Tabulated defect formation energy, maximum shift of a host atom, outward shift of the neighbours and maximum gap near the Fermi level of point defects in crystals that contain tellurium

The table below lists the defect formation energy, maximum shift of a host atom, outward shift of the neighbours and maximum gap near the Fermi level of 11 point defects in crystals that contain tellurium, as calculated with PBE in the unnamed plane-wave code.

| crystal | crystal structure | defect | defect formation energy (eV) | max. shift of a host atom (Å) | mean outward shift of neighbours (Å) | max. gap near the Fermi level (eV) |
|---|---|---|---|---|---|---|
| Zn4Te2SeS | Cm | Zn-on-S antisite, cell of 32 atoms | 3.779 | 0.5 | 0.193 | 0.69 |
| MgCd3HgTe5 | Imm2 | Te-on-Cd antisite (site 2 of 3), cell of 30 atoms | 2.059 | 0.3 | 0.171 | 0.57 |
| Li2ZrTeO6 | R3 | Li vacancy (site 1 of 2), cell of 39 atoms | 4.925 | 0.1 | 0.130 | 2.81 |
| CaTe | rock salt | Ca vacancy, cell of 31 atoms | 1.912 | 0.0 | 0.038 | 1.65 |
| CdPb5Te6 | C2/m | Te-on-Pb antisite (site 2 of 3), cell of 24 atoms | 1.242 | 0.7 | 0.021 | 0.60 |
| NaAgTe | P4/nmm | Na vacancy, cell of 23 atoms | 1.706 | 0.1 | −0.042 | 0.52 |
| BiSbTe3 | – | Te-on-Bi antisite, sheet, cell of 35 atoms | 1.335 | 0.1 | −0.077 | 0.62 |
| ZnTe | zinc blende | Te vacancy, cell of 31 atoms | 2.034 | 0.9 | −0.084 | 1.41 |
| Pb4TeSeS2 | R3m | Se-on-Te antisite, cell of 32 atoms | −0.319 | 0.1 | −0.088 | 0.41 |
| Mg2ZnCd4HgTe8 | Imm2 | Zn-on-Mg antisite (site 1 of 2), cell of 32 atoms | 0.924 | 0.1 | −0.098 | 0.57 |
| ZnCdTe2 | R3m | Te vacancy (next to 3 Cd and 1 Zn), cell of 27 atoms | 1.991 | 0.8 | −0.385 | 1.17 |

The defect formation energy ranges from −0.319 eV for the Se-on-Te antisite in Pb4TeSeS2 to 4.925 eV for the Li vacancy in Li2ZrTeO6. A tendency is apparent: where the maximum gap near the Fermi level is larger, the defect formation energy is usually higher as well. The tendency is not followed by the Ca vacancy in CaTe and the Zn-on-S antisite in Zn4Te2SeS. Here the Ca vacancy in CaTe has the larger maximum gap near the Fermi level, 1.65 eV compared with 0.69 eV, while its defect formation energy of 1.912 eV is lower than the value of 3.779 eV for the Zn-on-S antisite in Zn4Te2SeS. Another case of this kind is found in the Te-on-Bi antisite in BiSbTe3 and the Te-on-Cd antisite in MgCd3HgTe5. The maximum gap near the Fermi level of the Te-on-Bi antisite in BiSbTe3, 0.62 eV, is larger than that of the Te-on-Cd antisite in MgCd3HgTe5, 0.57 eV. Nevertheless, the defect formation energy of the Te-on-Bi antisite in BiSbTe3 (1.335 eV) is lower than that of the Te-on-Cd antisite in MgCd3HgTe5 (2.059 eV).